# Calculated minimum direct gap and elastic constant C12 for crystals of space group Fm-3m

The table lists minimum direct gap and elastic constant C12 for 10 crystals of space group Fm-3m, all calculated with r2SCAN in GPAW 26.7.0.

| crystal | minimum direct gap (eV) | C12 (GPa) |
|---|---|---|
| Cs2PtI6 | 0.735 | 8 |
| Cs2SnI6 | 0.448 | 8 |
| Cs2PtCl6 | 2.275 | 9 |
| Cs3Bi | 1.194 | 9 |
| Cs2NaYCl6 | 5.637 | 11 |
| Rb2PbCl6 | 1.619 | 11 |
| Rb2PtCl6 | 2.111 | 12 |
| Cs2NaInCl6 | 3.755 | 12 |
| K2PtCl6 | 2.021 | 14 |
| Li6CdCl8 | 4.902 | 20 |

Down the group (K2PtCl6 14 GPa, Rb2PtCl6 12 GPa, Cs2PtCl6 9 GPa), the elastic constant C12 went down step by step. A tendency showed between minimum direct gap and elastic constant C12: the two mostly rose together. Cs2NaYCl6 and K2PtCl6 did not fit the tendency. Cs2NaYCl6 had the larger minimum direct gap, 5.637 eV against 2.021 eV, and still the lower elastic constant C12, 11 GPa against 14 GPa. Likewise, Cs2PtCl6 had a larger minimum direct gap than Rb2PbCl6 (2.275 eV against 1.619 eV), while the elastic constant C12 of Cs2PtCl6 (9 GPa) was lower than that of Rb2PbCl6 (11 GPa).